This table gives calculated values of the band gaps for 6 crystals of space group C2/m that contain oxygen, obtained with LDA in GPAW. All calculations used structures previously relaxed with rev-vdW-DF2. No calculation is involved in the mean atomic mass, which follows from the composition given by the formula.

```
crystal  band gap (eV)  mean atomic mass (u)
ZnGeO2             0.8                  42.5
ZnSnO2             0.3                  54.0
Sn2OF2             2.3                  58.3
GeSn3O4            1.6                  61.6
PbHClO             2.6                  64.9
Bi2Te2O            0.2                 137.8
```

PbHClO has the largest band gap in the table (2.6 eV). The smallest band gap is found for Bi2Te2O (0.2 eV). The table shows no clear relation between mean atomic mass and band gap. The band gaps given here were calculated with LDA and are therefore usually smaller than measured ones.